**Density, effective electron mass, band gap and mean nearest-neighbour distance of crystals that contain oxygen from calculation**

Below are 10 crystals that contain oxygen. For each one, VASP 6.6.1 calculations at the TPSS level give the density, effective electron mass, band gap and mean nearest-neighbour distance shown.

```
crystal	structure	density (g/cm³)	electron mass (mₑ)	band gap (eV)	mean nearest-neighbour distance (Å)
HfSiO4	Imm2	3.1	0.66	5.1	1.71
ZnSO4	I-4	2.8	0.61	4.9	1.57
Sr2HfSnO6	I4/m	6.9	0.37	4.1	2.18
ScGaO3	R32	5.0	0.41	3.9	2.01
SrZrO3	cubic perovskite	5.2	0.50	3.4	2.25
Y4Ti3SnO14	R-3m	5.2	1.64	3.1	2.04
HfTiPb2O6	Fm-3m	9.3	0.80	2.5	2.15
BaCaSn2O6	Amm2	6.1	0.19	1.1	2.17
MgCdSnO3	Pmm2	4.7	0.43	0.8	2.03
InAu7O4	C2/m	11.6	0.77	0.4	2.09
```

The effective electron mass ranges from 0.19 mₑ for BaCaSn2O6 up to 1.64 mₑ for Y4Ti3SnO14. In this table the effective electron mass does not follow the mean nearest-neighbour distance in any clear way.